### Formation energy, maximum atomic spin moment and volume per atom calculated for crystals of three elements

We report here the formation energy, maximum atomic spin moment and volume per atom of 8 crystals of three elements, as calculated at the PBE level in VASP 6.6.1. Unlike the other columns, the mean atomic mass is obtained from the formula rather than from the calculations.

```
crystal    structure  formation energy (eV/atom)  max. spin moment of an atom (μB)  volume per atom (Å³)  mean atomic mass (u)
MnPbBi          Fddd                        0.20                              3.43                  24.3                157.04
HfMoSe4        P-4m2                       -0.48                              1.69                  22.2                 98.39
MnHgS2          P3m1                       -0.31                              4.35                  24.4                 79.91
Ni16W6Si7      Fm-3m                       -0.38                              0.00                  11.9                 77.20
ScTaFe4        P-3m1                       -0.23                              1.87                  13.6                 74.88
YIn2Co9       P4/mbm                       -0.06                              1.50                  13.7                 70.75
Sc2V3Sn     P6_3/mmc                       -0.10                              0.00                  18.1                 60.24
Cr2CoB2         Pnma                       -0.12                              0.00                   9.2                 36.91
```

Broadly speaking, the volume per atom follows the maximum atomic spin moment: where one is larger, the other is usually larger. The comparison of ScTaFe4 with Sc2V3Sn runs counter to this trend. Although ScTaFe4 has the larger maximum atomic spin moment of the two (1.87 μB against 0.00 μB), its volume per atom is smaller (13.6 Å³ against 18.1 Å³).